### Mean nearest-neighbour distance and surface energy of films with (111) faces

Here are calculated values for 15 films with (111) faces, covering mean nearest-neighbour distance and surface energy, obtained with CHGNet 0.3.0 using the chgnet package.

| crystal | crystal structure | film | mean nearest-neighbour distance (Å) | surface energy (J/m²) |
|---|---|---|---|---|
| Sn(111) | fcc | 8.2 Å | 3.30 | 0.209 |
| K2S(111) | antifluorite | 8.6 Å | 3.25 | 0.102 |
| YSn3(111) | Cu3Au type | 10.7 Å | 3.19 | 0.333 |
| Au(111) | fcc | 9.6 Å | 2.88 | 0.355 |
| Ti(111) | fcc | 14.2 Å | 2.81 | 0.613 |
| Pd3Sn(111) | Cu3Au type | 9.2 Å | 2.78 | 0.635 |
| MgTe2(111) | Pa-3 | 4.1 Å | 2.75 | 0.322 |
| Ru(111) | fcc | 6.5 Å | 2.64 | 1.726 |
| W(111) | bcc | 4.6 Å | 2.59 | 3.001 |
| Ni3Sn(111) | Cu3Au type | 8.5 Å | 2.53 | 1.021 |
| Fe3Ni(111) | Cu3Au type | 6.2 Å | 2.52 | 1.120 |
| Mo(111) | bcc | 4.6 Å | 2.52 | 2.482 |
| FeNi3(111) | Cu3Au type | 4.0 Å | 2.47 | 1.497 |
| Fe(111) | bcc | 7.3 Å | 2.38 | 1.733 |
| Cu2O(111) | Pn-3m | 7.5 Å | 1.83 | 0.507 |

The mean nearest-neighbour distance is largest for Sn(111), at 3.30 Å, and smallest for Cu2O(111), at 1.83 Å. On the whole, a higher surface energy goes along with a smaller mean nearest-neighbour distance in this set. One pair that goes against the trend is Ru(111) and Cu2O(111). The surface energy is 1.726 J/m² for Ru(111) and 0.507 J/m² for Cu2O(111), while the mean nearest-neighbour distance is 2.64 Å and 1.83 Å, so the mean nearest-neighbour distance of Ru(111) is larger despite its higher surface energy. Likewise, the surface energy of W(111) is higher than that of FeNi3(111) (3.001 J/m² compared with 1.497 J/m²), although its mean nearest-neighbour distance (2.59 Å) is larger than the 2.47 Å found for FeNi3(111).